### Table of minimum optical phonon frequency and formation energy for crystals that contain rhodium

This table contains minimum optical phonon frequency and formation energy of 20 crystals that contain rhodium, computed at the HSE06 level with the unnamed code.

```
crystal         structure  min. optical phonon at Γ (cm⁻¹)  formation energy (eV/atom)
Cu2Rh           CdI2 type                            96.67                        0.02
NbCo2Rh            P4/mmm                           160.59                        0.00
Rh7Sn               Fm-3m                           108.34                       -0.20
Rh2WMo             P4/mmm                           128.41                       -0.22
In2Rh        antifluorite                           143.30                       -0.45
In2Rh              P4/mmm                            81.87                       -0.50
In2Rh              I4/mcm                            37.26                       -0.51
TiAl5Rh            P4/mmm                           162.87                       -0.66
Zr3Al3Cu2Rh         P-62m                           123.89                       -0.66
NbRhIr2            P4/mmm                           143.12                       -0.76
Al4CoNi2Rh           Pmmm                           143.09                       -0.78
Al3Rh            P6_3/mmc                            88.67                       -0.80
Al4Co2RhRu         I4/mmm                           185.67                       -0.81
Al3Ni2Rh            P-3m1                           132.51                       -0.88
Al2CuRh3           P4/mmm                           116.48                       -0.94
Al2NiRh           Heusler                           164.04                       -0.96
PtRhSi       half-Heusler                           221.68                       -1.00
Al3Rh2              P-3m1                           169.66                       -1.01
NbAl5Rh4           P4/mmm                            79.22                       -1.16
Al3Rh2Ru           P4/mmm                           121.57                       -1.24
```

The formation energy and the minimum optical phonon frequency do not appear to be related in any clear way here. Values of minimum optical phonon frequency of 88.67 cm⁻¹ for Al3Rh and 185.67 cm⁻¹ for Al4Co2RhRu are found, despite nearly equal values of formation energy of -0.80 eV/atom and -0.81 eV/atom. The 11 crystals that contain aluminium have a mean formation energy of -0.90 eV/atom, against -0.40 eV/atom for the remaining crystals. The formation energy ranges from -1.24 eV/atom for Al3Rh2Ru to 0.02 eV/atom for Cu2Rh.